# Formation energy and net spin moment per atom calculated for crystals that contain oxygen

We report here the formation energy and net spin moment per atom of 16 crystals that contain oxygen, as calculated at the LDA level in VASP.

```
crystal,structure,formation energy (eV/atom),net moment per atom (μB)
TiNbVWO8,Cm,-2.798,0.12
MgCoO2,Pmmm,-1.968,0.00
Y2MnRuO6,Fm-3m,-2.461,0.38
BaCoO2,P3_121,-1.971,0.73
FeHgPd2O4,C2/m,-0.796,0.20
Fe2SiO4,spinel,-1.973,1.14
V2CdCuO7,C2,-2.061,0.09
Ca2TiMnO6,P4/mmm,-3.063,0.30
TiNbVMoO8,Cm,-2.804,0.08
MnCoC2O6,R-3,-1.448,0.75
Sr2MnCoO6,P4/mmm,-2.376,0.48
Ba2TaRuO6,Fm-3m,-2.921,0.05
MnCr2O4,I4_1md,-1.984,0.00
V4ZnCdO8,F-43m,-2.303,0.14
CsTiSeO,Pmm2,-1.692,0.13
Sr2TiMnO6,Fm-3m,-3.148,0.30
```

At -0.796 eV/atom, the formation energy of FeHgPd2O4 is the highest in the set. The lowest value, -3.148 eV/atom, belongs to Sr2TiMnO6. No clear relationship between the formation energy and the net spin moment per atom is apparent in this table. With formation energies of -1.971 eV/atom and -1.984 eV/atom, BaCoO2 and MnCr2O4 are nearly matched, but the net spin moment per atom of BaCoO2 is 0.73 μB and that of MnCr2O4 is 0.00 μB. Crystals that contain titanium, of which there are 5, show a mean formation energy of -2.701 eV/atom, against -2.024 eV/atom for the rest of the table.